## Densities of states near the Fermi level of crystals that contain tantalum

Calculations with WC, run in Elk, gave the densities of states near the Fermi level of 11 crystals that contain tantalum, which are listed in the table. All structures used here had first been relaxed with r2SCAN. No calculation was needed for the mean atomic mass, which followed from the formula.

```
crystal    structure  mean atomic mass (u)  DOS within 0.2 eV of the Fermi level (states/eV per atom)
TaNbMo2P4       Pmm2                  73.7                                                       0.37
TaNbC2         P-6m2                  74.5                                                       0.40
TaNbN2          Imm2                  75.5                                                       0.08
TaNbGa6       P4/mmm                  86.5                                                       0.16
Ta2WC3         P-3m1                  97.0                                                       0.38
HfTa2SiC2      P-3m1                  98.7                                                       0.60
TaAlRhRu        P4mm                 103.0                                                       0.59
TaSi            Cmmm                 104.5                                                       0.41
TaRh          P4/mmm                 141.9                                                       0.76
TaPt          P4/mmm                 188.0                                                       0.57
TaIr2         P6_422                 188.5                                                       0.94
```

In this set, the density of states near the Fermi level was highest for TaIr2, with 0.94 states/eV per atom, and lowest for TaNbN2, with 0.08 states/eV per atom. Crystals with a higher mean atomic mass mostly had a higher density of states near the Fermi level as well. The tendency did not hold for TaNbN2 and TaNbMo2P4. Although the mean atomic mass of TaNbN2 was higher (75.5 u, compared with 73.7 u), its density of states near the Fermi level came out lower (0.08 states/eV per atom, compared with 0.37 states/eV per atom). A further deviation appeared when TaNbGa6 was compared with TaNbC2. The density of states near the Fermi level of TaNbGa6 came out lower (0.16 states/eV per atom against 0.40 states/eV per atom), although TaNbGa6 had the higher mean atomic mass (86.5 u against 74.5 u). Averaged over the 4 crystals that contain niobium, the density of states near the Fermi level was 0.25 states/eV per atom. For the other crystals, the mean was 0.61 states/eV per atom. A nearly equal mean atomic mass did not mean a similar density of states near the Fermi level: TaPt (188.0 u) and TaIr2 (188.5 u) gave a density of states near the Fermi level of 0.57 states/eV per atom and 0.94 states/eV per atom, respectively.